The following table gives the minimum direct gap, electron affinity and ionisation energy for 12 films with (10-10) faces. These values come from SCAN calculations carried out in VASP 6.6.1. The crystal structures had been relaxed with PBEsol before these calculations.

| crystal | crystal structure | film | minimum direct gap (eV) | electron affinity (eV) | ionisation energy (eV) |
|---|---|---|---|---|---|
| Mg2ZnO3(10-10) | P-3m1 | 10.4 Å | 0.3 | 3.718 | 4.041 |
| Ge(10-10) | P6_3/mmc | 13.9 Å, H-capped | 0.7 | 3.743 | 4.367 |
| CdPbS2(10-10) | R-3m | 3.5 Å | 1.0 | 3.652 | 4.463 |
| SiGe(10-10) | wurtzite | 10.2 Å, H-capped | 1.1 | 3.557 | 4.608 |
| Al5InSeC3S2(10-10) | – | 10 Å, In at the surface | 1.2 | 3.539 | 4.679 |
| Al6SbAs5(10-10) | P31m | 18.3 Å | 1.7 | 3.801 | 5.366 |
| HgS(10-10) | P3_221 | 11.9 Å | 1.8 | 4.370 | 6.175 |
| AlSb(10-10) | wurtzite | 3.8 Å | 2.3 | 3.351 | 5.411 |
| AlN(10-10) | wurtzite | 13.5 Å | 3.3 | 2.743 | 5.879 |
| SiC(10-10) | wurtzite | 16.0 Å, H-capped | 3.3 | 2.229 | 5.135 |
| LiIO3(10-10) | P6_3 | 18.7 Å | 3.9 | 2.917 | 6.757 |
| BN(10-10) | – | 9 Å, B at the surface | 5.2 | 2.367 | 6.597 |

- The largest minimum direct gap in the set belongs to BN(10-10), at 5.2 eV, while Mg2ZnO3(10-10) has the smallest minimum direct gap, at 0.3 eV.
- Where the ionisation energy is higher, the minimum direct gap is usually larger too.
- HgS(10-10) departs from this trend. Its ionisation energy is higher than that of SiC(10-10) (6.175 eV against 5.135 eV), yet its minimum direct gap is smaller (1.8 eV against 3.3 eV).